Listed below are the formation energy and mean nearest-neighbour distance of 7 crystals that contain manganese. All values were calculated at the SevenNet-l3i5 level, with SevenNet 0.13.0 used throughout.

| crystal | formation energy (eV/atom) | mean nearest-neighbour distance (Å) |
|---|---|---|
| Mn3AlC (Pm-3m) | -0.266 | 2.062 |
| MnFeCo6Si8 (R3) | -0.591 | 2.303 |
| Mn3Ga2Co3 (R-3m) | -0.080 | 2.458 |
| MnFeNi6 (P4/mmm) | -0.093 | 2.491 |
| MnZn (CsCl type) | 0.030 | 2.599 |
| MnMo (R-3m) | 0.239 | 2.633 |
| MnPd9Pt2 (P-3m1) | -0.089 | 2.780 |

The extremes of the mean nearest-neighbour distance are given by MnPd9Pt2 with 2.780 Å at the upper end and by Mn3AlC with 2.062 Å at the lower end. A tendency is observed for the mean nearest-neighbour distance to be larger where the formation energy is higher. Not every pair fits. For MnZn the formation energy is 0.030 eV/atom and the mean nearest-neighbour distance is 2.599 Å. For MnPd9Pt2 they are -0.089 eV/atom and 2.780 Å. The mean nearest-neighbour distance of MnZn is smaller, although its formation energy is higher.